# Point defects in crystals that contain yttrium compared by defect formation energy, maximum shift of a host atom and outward shift of the neighbours

Using SevenNet and SevenNet-l3i5, the defect formation energy, maximum shift of a host atom and outward shift of the neighbours were calculated for 19 point defects in crystals that contain yttrium, as listed in the table below.

| crystal | crystal structure | defect | defect formation energy (eV) | max. shift of a host atom (Å) | mean outward shift of neighbours (Å) |
|---|---|---|---|---|---|
| YRh2 | cubic Laves | Rh vacancy, cell of 23 atoms | 0.752 | 0.034 | −0.03 |
| Y2Te2S | – | S-on-Te antisite, sheet, cell of 35 atoms | −1.164 | 0.056 | −0.05 |
| Y3ScO6 | R3 | O vacancy (site 1 of 2), cell of 29 atoms | 7.179 | 0.082 | 0.04 |
| La2Lu2Y2O9 | P3m1 | Lu-on-Y antisite (site 1 of 2), cell of 45 atoms | −0.171 | 0.129 | −0.06 |
| LaYO3 | P3m1 | O vacancy (12-fold site), cell of 29 atoms | 6.548 | 0.155 | −0.01 |
| Y2InN3 | I4/mmm | N vacancy (next to 4 In and 2 Y), cell of 29 atoms | 0.368 | 0.164 | −0.01 |
| YSc2AlN4 | C2/m | Y-on-Al antisite, cell of 32 atoms | −1.400 | 0.168 | 0.15 |
| YScN2 | P4/mmm | N vacancy (next to 2 Sc and 4 Y), cell of 31 atoms | 2.899 | 0.170 | 0.10 |
| NaYS2 | R-3m | Y vacancy, cell of 27 atoms | 8.968 | 0.182 | 0.18 |
| LaYH6O6 | P-6 | H vacancy (site 2 of 2), cell of 27 atoms | 2.519 | 0.187 | 0.18 |
| YSc6AlN8 | C2/m | N vacancy (next to 1 Al, 4 Sc and 1 Y), cell of 31 atoms | 3.277 | 0.206 | 0.14 |
| YSc2InN4 | C2/m | N vacancy (next to 2 In, 3 Sc and 1 Y), cell of 31 atoms | 2.087 | 0.219 | 0.02 |
| LaYCu2Sb4 | P4mm | La vacancy, cell of 31 atoms | 3.761 | 0.220 | −0.07 |
| YAu | CsCl type | Au-on-Y antisite, cell of 32 atoms | −1.083 | 0.252 | 0.15 |
| YNbO4 | P2_1 | O vacancy (site 1 of 4), cell of 23 atoms | 4.660 | 0.381 | 0.16 |
| Y2Ti2O7 | Fd-3m | Ti vacancy, cell of 43 atoms | 14.837 | 0.404 | 0.24 |
| La2LuYO6 | Pm | La vacancy (site 1 of 2), cell of 29 atoms | 11.607 | 0.823 | 0.27 |
| La5YO9 | P3m1 | La vacancy (site 3 of 5), cell of 44 atoms | 11.805 | 1.078 | 0.38 |
| La3YO6 | P3m1 | La vacancy (site 1 of 3), cell of 29 atoms | 12.097 | 1.091 | 0.38 |

In general, where the maximum shift of a host atom is larger, the outward shift of the neighbours is larger too, with some exceptions. It does not hold for the La vacancy in LaYCu2Sb4 and the O vacancy in Y3ScO6. Here the crystal with the larger maximum shift of a host atom, the La vacancy in LaYCu2Sb4 (0.220 Å against 0.082 Å), is also the one whose outward shift of the neighbours is smaller (−0.07 Å against 0.04 Å).